### Calculated work function, mean nearest-neighbour distance and surface energy of films with (10-10) faces

For 19 films with (10-10) faces, we calculated work function, mean nearest-neighbour distance and surface energy with PBEsol, using the unnamed code. The results are given in the following table.

```
crystal          crystal structure    film  work function (eV)  mean nearest-neighbour distance (Å)  surface energy (J/m²)
ZrHfSn(10-10)                P-62m   6.7 Å                 4.0                                 2.89                    2.0
Zr6GeBi2(10-10)              P-62m  13.2 Å                 3.8                                 2.82                    1.4
ThAlRh(10-10)                P-62m   6.1 Å                 2.9                                 2.67                    1.6
HfRe2(10-10)              P6_3/mmc   9.0 Å                 4.1                                 2.67                    3.1
Os(10-10)                      hcp   7.1 Å                 5.3                                 2.64                    3.8
Pd2Te3(10-10)                  R-3   8.1 Å                 4.7                                 2.61                    0.6
Ti2Ga(10-10)              P6_3/mmc  11.6 Å                 3.9                                 2.59                    2.3
W2Mo(10-10)              CdI2 type   7.7 Å                 4.5                                 2.57                    3.8
HfMnGe(10-10)                P-62m  11.3 Å                 3.8                                 2.54                    2.4
CoCuSn2(10-10)               P-3m1  13.8 Å                 4.3                                 2.51                    1.2
Al3Pt2(10-10)                P-3m1   7.3 Å                 4.8                                 2.46                    2.1
MgZnSe2(10-10)                R-3m   4.4 Å                 4.4                                 2.46                    0.4
FeCo8Ni3(10-10)              P-31m   3.7 Å                 4.6                                 2.31                    2.9
Nb2AlC(10-10)             P6_3/mmc   5.4 Å                 4.3                                 2.28                    2.9
Zr3C2N(10-10)                P-31m  14.6 Å                 3.3                                 2.24                    2.9
ZrO(10-10)                   P-62m  12.1 Å                 3.6                                 2.17                    2.4
Zr2NbC2N(10-10)              P-3m1   5.6 Å                 3.8                                 2.10                    3.6
TaNbC2(10-10)                 R-3m   3.6 Å                 3.8                                 2.09                    3.1
MoN(10-10)                P6_3/mmc   4.9 Å                 4.6                                 2.07                    2.2
```

The work function does not follow the mean nearest-neighbour distance in any evident way for this set of crystals. The mean work function is 4.3 eV for the crystals outside the group of 5 that contain zirconium, and 3.7 eV within that group.